Here we look at 9 crystals of four elements. For each one, the effective electron mass and mean nearest-neighbour distance were computed with AM05, using VASP, and the results are collected in the table.

| crystal | structure | electron mass (mₑ) | mean nearest-neighbour distance (Å) |
|---|---|---|---|
| Na2AlGaS4 | I-4 | 0.30 | 2.3952 |
| AlGaInP3 | P3m1 | 0.13 | 2.3888 |
| Ba2ZrSnO6 | P4/mmm | 0.31 | 2.2408 |
| Ba2TiSnO6 | P4/mmm | 0.39 | 2.1703 |
| BaSn2PbO6 | Amm2 | 0.37 | 2.1683 |
| Sr2TiPbO6 | P4/mmm | 0.20 | 2.1491 |
| ZnWPb2O6 | Fm-3m | 1.32 | 2.1139 |
| ZrAl2PbO6 | P4/mmm | 0.69 | 1.9837 |
| Si6GeSnO16 | Fmmm | 0.39 | 1.7941 |

Start by finding the ends of the range. ZnWPb2O6 has the largest effective electron mass in the table, 1.32 mₑ, and AlGaInP3 has the smallest effective electron mass, 0.13 mₑ. A crystal with a larger effective electron mass will, more often than not, have a smaller mean nearest-neighbour distance. Not every pair follows this rule. Ba2ZrSnO6 has a larger effective electron mass than Sr2TiPbO6 (0.31 mₑ against 0.20 mₑ), yet its mean nearest-neighbour distance is larger: 2.2408 Å against 2.1491 Å. These calculations do not settle whether all of the crystals can be made. Some of them have so far only been studied on paper.